# Exercise: comparing longitudinal speed of sound and transverse speed of sound across crystals that contain platinum

Let us work through a set of 6 crystals that contain platinum. Their longitudinal speed of sound and transverse speed of sound were calculated with the unnamed code at the HISS level and are listed below. The mean atomic mass listed here follows from the formula and does not depend on the calculations.

| crystal | longitudinal speed of sound (km/s) | mean atomic mass (u) | transverse speed of sound (km/s) |
|---|---|---|---|
| Pt3Re (I4/mmm) | 5.075 | 192.9 | 2.73 |
| TiAlPt2 (P4/mmm) | 5.153 | 116.3 | 2.75 |
| TiPtGe (half-Heusler) | 5.313 | 105.2 | 2.76 |
| Ti4NiPt3Ge4 (P-43m) | 5.541 | 93.8 | 2.94 |
| Ti2NiPtGe2 (P-4m2) | 5.825 | 82.5 | 3.16 |
| Ti4Ni3PtGe4 (P-43m) | 6.194 | 71.1 | 3.43 |

Reading down the transverse speed of sound column, Ti4Ni3PtGe4 has the highest value at 3.43 km/s, and Pt3Re has the lowest at 2.73 km/s. You can check that ordering the rows by transverse speed of sound gives the very same sequence as ordering them by longitudinal speed of sound. Splitting the table helps here. The 3 crystals that contain nickel average 3.18 km/s in transverse speed of sound, while the rest average 2.75 km/s.